For each of 11 films with (0001) faces, the table gives the work function and density of states near the Fermi level as calculated with rSCAN in GPAW. The crystal structures had been relaxed beforehand with PBE.

```
crystal       crystal structure                     film  work function (eV)  DOS within 0.2 eV of the Fermi level (states/eV per atom)
Mg3Au(0001)            P6_3/mmc                   17.1 Å               3.383                                                      0.326
LiAg2(0001)               P-3m1                   20.5 Å               4.037                                                      0.274
Pt2Si3(0001)           P6_3/mmc                   12.1 Å               4.441                                                      0.287
Ag(0001)                    hcp                   14.5 Å               4.495                                                      0.290
TaGe2(0001)              P6_222                    9.1 Å               4.505                                                      0.578
Ga3Ni2(0001)              P-3m1                   14.8 Å               4.677                                                      0.251
Cu(0001)                    hcp                   10.6 Å               4.874                                                      0.332
Co(0001)                    hcp                   12.1 Å               5.069                                                      0.566
FeCoPt(0001)                  –  12 Å, Pt at the surface               5.133                                                      0.590
NbCo3(0001)            P6_3/mmc                    8.3 Å               5.145                                                      1.535
FeCo2(0001)           CdI2 type                   18.5 Å               5.157                                                      0.872
```

On the whole, the density of states near the Fermi level rises with the work function. Ga3Ni2(0001) and Mg3Au(0001) run against this: Ga3Ni2(0001) has the larger work function (4.677 eV against 3.383 eV), yet its density of states near the Fermi level is lower, 0.251 states/eV per atom against 0.326 states/eV per atom.